# Calculated elastic constant C33, elastic constant C12 and elastic constant C44 for crystals of space group P3m1

For 11 crystals of space group P3m1, elastic constant C33, elastic constant C12 and elastic constant C44 were computed with PET-OMat-S, using UPET 0.3.1, and are collected below.

```
crystal     C33 (GPa)  C12 (GPa)  C44 (GPa)
MgHgS2          85.94      45.08      16.64
Ni2RhRu        372.85     164.83      73.22
Mn2Fe3Co       363.02      93.80      99.86
Cu2Ag7Sn3      127.70      82.17       7.64
AlNi2Cu        324.02     128.05      35.02
ZrNb5CN5       563.31     198.06     137.42
TiNbN          361.10     120.20      62.54
Si4Ge3Sn5      111.63      29.23      26.59
AlNiPt         333.98     129.52      61.16
MgCd3SeS3       81.57      42.38      15.26
Si2GeSn2Pb      92.84      27.46      25.12
```

On the whole, elastic constant C33 and elastic constant C44 rise together. Where the elastic constant C33 is higher, the elastic constant C44 is mostly higher too. Not every pair follows the tendency. The elastic constant C33 of Cu2Ag7Sn3 is higher than that of MgHgS2 (127.70 GPa versus 85.94 GPa), while its elastic constant C44 of 7.64 GPa is lower than the 16.64 GPa of MgHgS2.